Ionisation energy and electron affinity of films that contain copper

Take 14 films that contain copper. Their ionisation energy and electron affinity were worked out with HSEsol in VASP, and that is what the table shows. All crystal structures had been relaxed with PBEsol before these calculations were run.

```
crystal	crystal structure	film	ionisation energy (eV)	electron affinity (eV)
YSc2Cu3O6(11-20)	–	10 Å, Y at the surface	4.0	1.1
YCuSO(11-20)	R3m	9.5 Å	4.9	2.2
CuScO2(11-20)	–	10 Å, Sc at the surface	5.0	1.4
Sc2InCu3O6(11-20)	–	10 Å, In at the surface	5.1	3.1
ScInCu2O4(010)	C2/m	6.5 Å	5.4	3.3
TlCuSe2(110)	I-42d	4.1 Å	5.4	4.5
CrCuS2(11-20)	R3m	6.9 Å	5.7	5.0
GaCuO2(11-20)	P6_3/mmc	7.4 Å	5.7	3.6
Cu2O(111)	Pn-3m	9.8 Å	5.8	3.9
InCuSe2(110)	I-42d	4.1 Å	5.9	3.8
Sc2AlCu3O6(11-20)	–	10 Å, Al at the surface	6.1	2.5
GaCuSe2(110)	I-42d	5.9 Å	6.1	4.7
CuAgO(100)	P4_322	4.4 Å	6.2	4.9
LiCuS2(100)	Pnnm	11.7 Å	6.4	5.3
```

Of all the crystals here, the electron affinity is largest for LiCuS2(100) (5.3 eV) and smallest for YSc2Cu3O6(11-20) (1.1 eV). There is a tendency here: where the electron affinity is larger, the ionisation energy is usually higher too. Compare TlCuSe2(110) with Sc2AlCu3O6(11-20). The electron affinity is larger for TlCuSe2(110) (4.5 eV against 2.5 eV), but the ionisation energy of TlCuSe2(110) is lower (5.4 eV against 6.1 eV). Of the crystals here, 5 contain scandium. Their mean electron affinity is 2.3 eV, against 4.2 eV for the others.